**Point defects in crystals that contain tin: distance to the site's neighbours and change in volume per atom**

For 13 point defects in crystals that contain tin, the table gives distance to the site's neighbours and change in volume per atom. The values come from PBE+D3(BJ) calculations run in VASP.

| crystal | crystal structure | defect | mean distance to neighbours (Å) | change in volume (%) |
|---|---|---|---|---|
| Sn3SeS5 | P3m1 | 20% Sb | 3.07 | 4.0 |
| Sn3Se2S4 | P-3m1 | 12.5% I | 3.03 | 2.6 |
| ZrSnSe2S2 | P2/m | 25% Cl, +3% biaxial strain in the (100) plane | 2.79 | 2.2 |
| PtSnS4 | P2/m | Br-doped, cell of 24 atoms | 2.84 | 2.0 |
| SnS2 | P6_3mc | 25% As | 2.81 | 1.6 |
| Sn2SeS3 | Pmc2_1 | Bi-doped, cell of 24 atoms | 3.07 | 1.3 |
| SiSn | Imm2 | Mg-doped, cell of 30 atoms | 2.71 | 1.2 |
| GeSn4Se5S5 | P3m1 | 8.33% Bi | 2.84 | 0.7 |
| MoSnS4 | P-6m2 | 25% In | 2.57 | 0.0 |
| ZrHfSnSe6 | P3m1 | In-doped, cell of 36 atoms | 2.75 | -0.2 |
| ZrTiSn2S8 | P3m1 | In-doped, cell of 36 atoms | 2.60 | -0.8 |
| PtSnSe2S2 | P3m1 | Nb-doped, cell of 24 atoms | 2.54 | -1.2 |
| PtSn3Se8 | P2/m | Ga-doped, cell of 24 atoms | 2.64 | -4.0 |

As a rule, the entries with a larger distance to the site's neighbours are also those with a larger change in volume per atom. Compare Bi-doped Sn2SeS3 with ZrSnSe2S2 with 25% Cl. Bi-doped Sn2SeS3 has the larger distance to the site's neighbours, 3.07 Å against 2.79 Å, and still its change in volume per atom of 1.3 % is smaller than the 2.2 % of ZrSnSe2S2 with 25% Cl. For the 3 entries that contain platinum, the mean change in volume per atom comes to -1.1 %, while the rest come to 1.3 %. The change in volume per atom is largest for Sn3SeS5 with 20% Sb and smallest for Ga-doped PtSn3Se8, at 4.0 % and -4.0 % respectively.